### Calculated distance to the site's neighbours and change in volume per atom for point defects in crystals that contain nitrogen

The table lists the distance to the site's neighbours and change in volume per atom of 14 point defects in crystals that contain nitrogen, all calculated with PET-OMat-S in UPET.

| crystal | crystal structure | defect | mean distance to neighbours (Å) | change in volume (%) |
|---|---|---|---|---|
| HfTiN2 | P4/nmm | 12.5% C | 2.242 | 0.94 |
| InN | wurtzite | Ru-doped, cell of 48 atoms | 1.983 | -0.50 |
| Sc2InN3 | P-3m1 | Pb-doped, cell of 36 atoms | 2.399 | 1.29 |
| YGa3In2N6 | P3m1 | 5.56% C | 2.095 | 0.56 |
| Al3GaB2N6 | P31m | 16.7% Hg | 2.207 | 6.88 |
| B3PN2 | P3m1 | Si-doped, cell of 24 atoms | 1.952 | -0.54 |
| Si3N4 | I-43d | 16.7% Ga | 1.893 | 4.74 |
| ZnSiN2 | P3m1 | 11.1% Ag | 2.180 | 0.92 |
| AlBN2 | P3m1 | 12.5% C, −1% biaxial strain in the (0001) plane | 1.775 | 0.54 |
| ZrHfTiN3 | I4mm | 6.67% O | 2.338 | 0.19 |
| NbN | I4_1md | 5.56% Ge | 2.430 | 3.56 |
| CaN2 | I4/mmm | 25% C | 1.221 | 5.05 |
| WMoN2 | Pmm2 | 12.5% Sb | 2.423 | 3.45 |
| ZrHfN2 | P4/mmm | C-doped, cell of 32 atoms | 2.265 | 0.51 |

The distance to the site's neighbours does not follow the change in volume per atom in any clear way across these crystals.